Computed effective hole mass, formation energy and effective electron mass for crystals of space group Cm

Here are 10 crystals of space group Cm, each with its effective hole mass, formation energy and effective electron mass as calculated with PBEsol in GPAW.

\begin{tabular}{lrrr}
\hline
crystal & hole mass (mₑ) & formation energy (eV/atom) & electron mass (mₑ) \\
\hline
CsK3S6 & 2.664 & -0.849 & 0.62 \\
ScAlGaInS6 & 0.585 & -1.031 & 0.60 \\
YScInN3 & 0.452 & -1.212 & 0.36 \\
Y3Sc2InN6 & 0.617 & -1.549 & 0.34 \\
MgZnCdO3 & 0.521 & -1.692 & 0.18 \\
MgZnSe2 & 0.366 & -0.925 & 0.14 \\
Al4In8SbAsP10 & 0.189 & -0.290 & 0.09 \\
Cd6TeSe2S3 & 0.217 & -0.555 & 0.07 \\
Zn5HgTe6 & 0.158 & -0.359 & 0.07 \\
Zn3CdHgTe5 & 0.126 & -0.344 & 0.05 \\
\hline
\end{tabular}

As a rule, a larger effective hole mass comes with a lower formation energy here, with some exceptions. CsK3S6 and YScInN3 run the other way. The effective hole mass of CsK3S6, at 2.664 mₑ, is larger than the 0.452 mₑ of YScInN3, yet the formation energy of CsK3S6 is higher, at -0.849 eV/atom against -1.212 eV/atom. By formation energy, Al4In8SbAsP10 comes out on top with -0.290 eV/atom and MgZnCdO3 at the bottom with -1.692 eV/atom.